I calculated the Fermi velocities for 7 crystals that contain carbon with PBEsol+D3(BJ), using GPAW, and list the results below. Before these calculations, I relaxed all structures with PBEsol. The mean atomic mass needs no calculation. I derived it from the formula of each crystal.

<table>
<tr><th>crystal</th><th>structure</th><th>mean Fermi velocity (×10⁵ m/s)</th><th>mean atomic mass (u)</th></tr>
<tr><td>MgPbSeC</td><td>R3m</td><td>2.672</td><td>80.62</td></tr>
<tr><td>LiC</td><td>zinc blende</td><td>3.657</td><td>9.48</td></tr>
<tr><td>LiC</td><td>P6_3/mmc</td><td>4.557</td><td>9.48</td></tr>
<tr><td>LiC</td><td>rock salt</td><td>5.540</td><td>9.48</td></tr>
<tr><td>SnGeSiC</td><td>Pmm2</td><td>8.153</td><td>57.86</td></tr>
<tr><td>LiC</td><td>WC type</td><td>8.863</td><td>9.48</td></tr>
<tr><td>MgBC</td><td>P-6m2</td><td>11.381</td><td>15.71</td></tr>
</table>

MgBC has the highest Fermi velocity in the table, at 11.381 ×10⁵ m/s, and MgPbSeC the lowest, at 2.672 ×10⁵ m/s. For these crystals, mean atomic mass and Fermi velocity appear unrelated.